**Computed elastic constant C44, refractive index, Debye temperature and elastic constant C13 of crystals of three elements**

The table below lists elastic constant C44, refractive index, Debye temperature and elastic constant C13 for 6 crystals of three elements. These are calculated values, obtained with r2SCAN using the unnamed plane-wave code.

```
crystal,structure,C44 (GPa),long-wavelength refractive index,elastic Debye temperature (K),C13 (GPa)
SrTiO3,I4/mcm,84.4,2.38,647.2,122
Sc2InN3,P-3m1,108.1,2.89,688.6,97
YIn2N3,P-3m1,83.0,2.90,501.8,92
ScAl3O6,R-3,86.6,1.82,884.1,75
LiCoO2,R-3m,67.4,2.46,740.2,68
ZnGeP2,I-42d,71.2,3.25,443.4,60
```

Crystals with a higher Debye temperature tend to have a lower refractive index, though this is a tendency rather than a strict rule. Sc2InN3 and SrTiO3 are a case where the trend breaks. Although Sc2InN3 has the higher Debye temperature, at 688.6 K versus 647.2 K, its refractive index is higher, at 2.89 versus 2.38. If you take only the 3 crystals that contain oxygen, their mean refractive index is 2.22. For the others it is 3.01. At the top end of the refractive index column sits ZnGeP2 with 3.25. At the bottom end sits ScAl3O6 with 1.82.